This table collects calculated values of electron affinity, ionisation energy and minimum direct gap for 7 films with (0001) faces. The calculations used r2SCAN+D3(BJ) as implemented in VASP 6.6.1. The crystal structures had been relaxed beforehand with a different method, PBEsol.

```
crystal         crystal structure                    film  electron affinity (eV)  ionisation energy (eV)  minimum direct gap (eV)
SiO2(0001)                 P3_221                   9.1 Å                     4.4                   8.703                    4.364
GeO2(0001)                 P3_221                   9.5 Å                     4.7                   8.668                    4.067
Al2O3(0001)                     –  9 Å, Al at the surface                     1.3                   7.034                    5.712
Al3GaO6(0001)                   –  9 Å, Ga at the surface                     2.1                   6.685                    4.612
Si3N4(0001)                P6_3/m                   7.3 Å                     3.7                   6.022                    2.318
YbMg2Sb2(0001)              P-3m1                  14.8 Å                     2.5                   3.929                    2.224
Li2MgPb(0001)            P6_3/mmc                   4.3 Å                     2.2                   2.805                    0.561
```

Among these crystals, Al2O3(0001) reaches the largest minimum direct gap. The crystal with the smallest minimum direct gap is Li2MgPb(0001). As a rule, a higher ionisation energy goes with a larger minimum direct gap, though the rule need not hold for every pair. The tendency does not hold for SiO2(0001) and Al2O3(0001). Although the ionisation energy is higher for SiO2(0001), at 8.703 eV compared with 7.034 eV, its minimum direct gap of 4.364 eV is smaller than the 5.712 eV of Al2O3(0001). Averaged over the 4 crystals that contain oxygen, the minimum direct gap is 4.689 eV. For the remaining crystals the mean is 1.701 eV.